The table lists the bulk modulus, maximum zone-centre phonon frequency without LO shift and mean nearest-neighbour distance of 15 crystals that contain tantalum, calculated with SevenNet-0 in SevenNet 0.13.0.

\begin{tabular}{lrrrr}
\hline
crystal & structure & bulk modulus (GPa) & max. phonon at Γ, no LO shift (cm⁻¹) & mean nearest-neighbour distance (Å) \\
\hline
TiTa2N3 & Amm2 & 319.5 & 572 & 2.206 \\
TaZn2N3 & C2/m & 191.3 & 655 & 2.133 \\
Cs2LuTa2O8 & P4/mmm & 56.2 & 851 & 2.294 \\
TaSi3C4 & P3m1 & 199.5 & 819 & 1.909 \\
TiTaPb2O6 & Fm-3m & 175.3 & 750 & 2.187 \\
Ta2Si3Ge & C2 & 160.6 & 310 & 2.614 \\
TiTaW2 & P4/mmm & 209.7 & 201 & 2.779 \\
Sr2ZrTaO6 & P4/mmm & 160.0 & 644 & 2.215 \\
TaAl4C4 & P-3m1 & 179.0 & 819 & 2.027 \\
Ta8Nb2Ge5 & C2/m & 179.7 & 256 & 2.704 \\
TaSi7C8 & R3m & 204.7 & 826 & 1.901 \\
TaWMoN3 & R3 & 317.2 & 446 & 2.198 \\
LuTaS4 & P-4m2 & 111.2 & 374 & 2.618 \\
ScTa2GaO8 & Imm2 & 190.2 & 806 & 1.989 \\
Ta2Nb4C3 & Cm & 226.8 & 618 & 2.194 \\
\hline
\end{tabular}

TiTaW2 has the largest mean nearest-neighbour distance in the table, at 2.779 Å, and TaSi7C8 the smallest, at 1.901 Å. The maximum zone-centre phonon frequency without LO shift and the mean nearest-neighbour distance mostly move in opposite directions across the table. The trend fails for Cs2LuTa2O8 against TaZn2N3: Cs2LuTa2O8 leads in maximum zone-centre phonon frequency without LO shift (851 cm⁻¹ against 655 cm⁻¹), but its mean nearest-neighbour distance is larger (2.294 Å against 2.133 Å).

Calculations of this kind do not show whether all of these crystals can be made, and some of them exist only on paper.